### Basal-plane phonon-limited resistivity at 300 K and c-axis product of resistivity and mean free path calculated for crystals that contain copper

For 6 crystals that contain copper, the basal-plane phonon-limited resistivity at 300 K and c-axis product of resistivity and mean free path were obtained from PBEsol calculations in the unnamed code and are collected in the following table. The mean atomic mass is included for reference and is derived from the chemical formula rather than from the calculations.

| crystal | structure | basal-plane phonon-limited resistivity at 300 K (μΩ cm) | mean atomic mass (u) | c-axis product of resistivity and mean free path (×10⁻¹⁶ Ω m²) |
|---|---|---|---|---|
| Al4CuMo | I4/mmm | 10.9 | 44.57 | 18.172 |
| Al4CuW | I4/mmm | 10.2 | 59.22 | 18.240 |
| Ti3Cu2Mo | P-3m1 | 39.8 | 61.11 | 9.856 |
| InCu5 | P-62m | 4.9 | 72.09 | 7.217 |
| CuPd | R-3m | 2.7 | 84.98 | 11.774 |
| AlCuPt2 | I4/mmm | 5.2 | 120.17 | 7.446 |

On the whole, crystals with a higher mean atomic mass are found to have a smaller c-axis product of resistivity and mean free path. This tendency does not hold for Al4CuW and Al4CuMo. Although Al4CuW has the higher mean atomic mass of the two (59.22 u against 44.57 u), its c-axis product of resistivity and mean free path, 18.240 ×10⁻¹⁶ Ω m², is larger than that of Al4CuMo, 18.172 ×10⁻¹⁶ Ω m². A mean c-axis product of resistivity and mean free path of 14.619 ×10⁻¹⁶ Ω m² is obtained for the 3 crystals that contain aluminium, and one of 9.616 ×10⁻¹⁶ Ω m² for the remaining crystals.